The entries of the following table give the work function and density of states near the Fermi level of 9 films with (010) faces that contain oxygen, as computed with LDA in SIESTA 5.4.2. The crystal structures used here had been relaxed beforehand with PBEsol.

| crystal | crystal structure | film | work function (eV) | DOS within 0.2 eV of the Fermi level (states/eV per atom) |
|---|---|---|---|---|
| NaLiTi2O4(010) | C2/m | 4.4 Å | 2.622 | 0.16 |
| BaSrCuO3(010) | Imm2 | 4.0 Å | 3.056 | 0.76 |
| Li2VMoO4(010) | C2/m | 5.5 Å | 3.510 | 0.29 |
| Co3PdPt2O6(010) | C2/m | 4.2 Å | 4.708 | 1.01 |
| CrCo2Pd3O6(010) | C2/m | 12.8 Å | 4.768 | 0.54 |
| NbWO4(010) | Cmmm | 14.1 Å | 5.227 | 0.49 |
| RuWO5(010) | Amm2 | 5.9 Å | 5.280 | 0.47 |
| TiVO4(010) | Cmmm | 13.0 Å | 5.497 | 0.40 |
| Ag3O4(010) | P2_1/c | 9.2 Å | 6.468 | 0.61 |

Comparing the density of states near the Fermi level with the work function across the table reveals no clear trend. The density of states near the Fermi level ranges from 0.16 states/eV per atom for NaLiTi2O4(010) to 1.01 states/eV per atom for Co3PdPt2O6(010).